Comparing shear modulus and elastic constant C33 in crystals that contain hydrogen

Each row is one of 16 crystals that contain hydrogen, with its shear modulus and elastic constant C33 as calculated with PET-MAD-S 1.6 in UPET 0.3.1.

```json
[
  {"crystal": "K2SnPbH6 (P4/mmm)", "shear modulus (GPa)": 14.05, "C33 (GPa)": 64},
  {"crystal": "Al2GaH9 (P-3m1)", "shear modulus (GPa)": 44.56, "C33 (GPa)": 105},
  {"crystal": "GaIn2H9 (P-3m1)", "shear modulus (GPa)": 29.58, "C33 (GPa)": 80},
  {"crystal": "H4NF (P6_3mc)", "shear modulus (GPa)": 5.19, "C33 (GPa)": 39},
  {"crystal": "Li4PH (I4_1/a)", "shear modulus (GPa)": 22.34, "C33 (GPa)": 79},
  {"crystal": "TiV2H4 (I4_1/a)", "shear modulus (GPa)": 47.61, "C33 (GPa)": 208},
  {"crystal": "BaSbH (R3m)", "shear modulus (GPa)": 15.49, "C33 (GPa)": 38},
  {"crystal": "YZrHCl (R3m)", "shear modulus (GPa)": 36.86, "C33 (GPa)": 165},
  {"crystal": "CuH2 (rutile)", "shear modulus (GPa)": 31.27, "C33 (GPa)": 278},
  {"crystal": "Rb3SiH7 (P4/mbm)", "shear modulus (GPa)": 8.60, "C33 (GPa)": 43},
  {"crystal": "Ba2HF3 (R3m)", "shear modulus (GPa)": 27.19, "C33 (GPa)": 92},
  {"crystal": "Li2AgHF2 (P-3m1)", "shear modulus (GPa)": 20.31, "C33 (GPa)": 146},
  {"crystal": "LiCuHBr (R3m)", "shear modulus (GPa)": 12.03, "C33 (GPa)": 63},
  {"crystal": "ScTiH4 (R-3m)", "shear modulus (GPa)": 64.99, "C33 (GPa)": 206},
  {"crystal": "Sr2BiH (P4/mmm)", "shear modulus (GPa)": 25.01, "C33 (GPa)": 73},
  {"crystal": "Sr2ZnH6 (I4/mmm)", "shear modulus (GPa)": 26.67, "C33 (GPa)": 56}
]
```

Nothing in the table has a shear modulus above that of ScTiH4, 64.99 GPa, or below that of H4NF, 5.19 GPa. On the whole, elastic constant C33 and shear modulus go up together, in the sense that crystals whose elastic constant C33 is higher mostly have a higher shear modulus. Take Li2AgHF2 and GaIn2H9, though. The elastic constant C33 of Li2AgHF2 is higher, 146 GPa to 80 GPa, but its shear modulus, at 20.31 GPa, is lower than the 29.58 GPa of GaIn2H9.